## Calculated maximum atomic spin moment and gap between filled and empty levels of point defects in crystals that contain silicon

The table below lists the maximum atomic spin moment and gap between filled and empty levels of 10 point defects in crystals that contain silicon. All values were calculated with PBE in Quantum ESPRESSO 7.5.

| crystal | crystal structure | defect | max. spin moment of an atom (μB) | gap between filled and empty levels (eV) |
|---|---|---|---|---|
| TiSi3O8 | C2/m | H interstitial, cell of 37 atoms | 0.3 | 0.000 |
| Si2N2O | Cmc2_1 | 12.5% Bi | 0.2 | 0.284 |
| LaNbSi2O8 | I-4m2 | Nb-on-Si antisite (site 1 of 2), cell of 36 atoms | 0.2 | 0.035 |
| SiO2 | P6_322 | B-doped, cell of 36 atoms | 0.2 | 0.000 |
| SiGe5N8 | I-4 | 20% Ga | 0.1 | 0.000 |
| Si3N4 | P31c | N vacancy (site 1 of 4), cell of 27 atoms | 0.1 | 0.450 |
| Si5GeN8 | I-4 | N vacancy (next to 3 Si), cell of 27 atoms | 0.1 | 0.120 |
| Si3Ge3N8 | C2 | Ga-doped, cell of 28 atoms | 0.1 | 0.000 |
| MgSiN2 | R3m | O-doped, cell of 28 atoms | 0.1 | 0.203 |
| SiC | I-4m2 | C vacancy, +1% biaxial strain in the (001) plane, cell of 31 atoms | 0.1 | 0.000 |

Within this table, the maximum atomic spin moment and the gap between filled and empty levels look unrelated. The 6 crystals that contain nitrogen have a mean gap between filled and empty levels of 0.176 eV. The others average 0.009 eV.